Crystals of two elements and their calculated density and volume per atom

Listed here are 13 crystals of two elements together with their density and volume per atom, which were computed with PBE using VASP. Unlike the other columns, the mean atomic mass is derived from the formula rather than calculated.

```
crystal    structure  density (g/cm³)  mean atomic mass (u)  volume per atom (Å³)
ZnPt2       fluorite             15.0                 151.8                  16.8
InRu3          Pm-3n             11.1                 104.5                  15.7
MgPt           P2_13             11.1                 109.7                  16.5
HfBr       rock salt              9.9                 129.2                  21.6
Ni2Cu          P-3m1              8.9                  60.3                  11.2
In4Ru           I4/m              8.8                 112.1                  21.1
HgSb2    cubic Laves              8.3                 148.0                  29.6
MnAs         WC type              7.4                  64.9                  14.6
Sn3C2          Pm-3m              6.0                  76.0                  20.9
SrNb            Pmm2              5.6                  90.3                  26.6
InO2        P4_2/nnm              5.2                  48.9                  15.8
Al2H              Cc              2.4                  18.3                  12.7
Li3C4          P-6m2              1.2                   9.8                  13.6
```

The density is highest for ZnPt2, at 15.0 g/cm³, and lowest for Li3C4, at 1.2 g/cm³. In general, a higher mean atomic mass goes along with a higher density in this set. HgSb2 and InRu3 go against this: HgSb2 has the higher mean atomic mass of the two (148.0 u against 104.5 u), yet its density is lower (8.3 g/cm³ against 11.1 g/cm³). The atoms of HgSb2 take up more room than those of InRu3, 29.6 Å³ per atom compared with 15.7 Å³, and this is why HgSb2 is the less dense crystal although its atoms are heavier. Density is simply mean atomic mass divided by volume per atom.